### Crystals of three elements: calculated density of states near the Fermi level, volume per atom and formation energy

The table lists density of states near the Fermi level, volume per atom and formation energy for 10 crystals of three elements, all calculated at the PBE level with GPAW 26.7.0.

| crystal | DOS within 0.2 eV of the Fermi level (states/eV per atom) | volume per atom (Å³) | formation energy (eV/atom) |
|---|---|---|---|
| InNi2Ge (Heusler) | 0.4 | 14.42 | -0.041 |
| AlNiCu (P3m1) | 0.5 | 12.59 | -0.149 |
| InNi2Sb (Pmn2_1) | 0.4 | 17.09 | -0.154 |
| HfZn5Ni (P4/mmm) | 0.4 | 15.86 | -0.191 |
| Li4AsI (I4/mmm) | 0.1 | 22.84 | -0.583 |
| Ti3VSi4 (Pm) | 0.6 | 14.53 | -0.666 |
| V2NiS4 (C2/m) | 0.8 | 14.86 | -0.811 |
| ZrTi2C3 (P-3m1) | 0.2 | 11.14 | -0.851 |
| ZrFeP (P-62m) | 0.5 | 14.27 | -1.040 |
| K2AgF4 (C2/m) | 0.6 | 17.79 | -2.036 |

Of all entries, Li4AsI has the largest volume per atom (22.84 Å³) and ZrTi2C3 the smallest (11.14 Å³). For these entries, formation energy and volume per atom appear unrelated.